# Point defects in crystals that contain nitrogen and their distance to the site's neighbours, substitution energy and maximum gap near the Fermi level

This covers 9 point defects in crystals that contain nitrogen. For each one the table gives distance to the site's neighbours, substitution energy and maximum gap near the Fermi level, calculated with r2SCAN+D3(BJ)-ATM in the unnamed code.

```
crystal   crystal structure                      defect  mean distance to neighbours (Å)  substitution energy (eV)  max. gap near the Fermi level (eV)
InN                wurtzite  Ta-doped, cell of 36 atoms                            1.963                    -1.690                                 0.3
GaInN2                   Cm  Ge-doped, cell of 36 atoms                            1.914                     1.490                                 0.7
Sc4In3N7               C2/m  Cd-doped, cell of 28 atoms                            2.377                     1.931                                 1.7
Si3N4                  P31c  Te-doped, cell of 28 atoms                            2.050                     8.564                                 2.5
CdCN2                  R-3m   B-doped, cell of 64 atoms                            1.334                     0.380                                 2.7
SiGe5N8                  Pm  In-doped, cell of 28 atoms                            2.035                     3.009                                 2.8
CN                     Pnnm  Ga-doped, cell of 64 atoms                            1.776                     4.235                                 2.9
AlN                wurtzite  Nb-doped, cell of 48 atoms                            2.097                     4.073                                 3.0
Si2N2O               Cmc2_1   H-doped, cell of 60 atoms                            1.711                     7.092                                 3.1
```

The substitution energy ranges from -1.690 eV for Ta-doped InN to 8.564 eV for Te-doped Si3N4. Substitution energy and maximum gap near the Fermi level tend to go together. Where the substitution energy is higher, the maximum gap near the Fermi level is usually larger too. Nb-doped AlN and Te-doped Si3N4 are a counterexample. With 8.564 eV against 4.073 eV, Te-doped Si3N4 has the higher substitution energy. But its maximum gap near the Fermi level is smaller: 2.5 eV, against 3.0 eV for Nb-doped AlN. Of these crystals, 3 contain silicon. Their mean substitution energy is 6.222 eV, against 1.737 eV for the rest.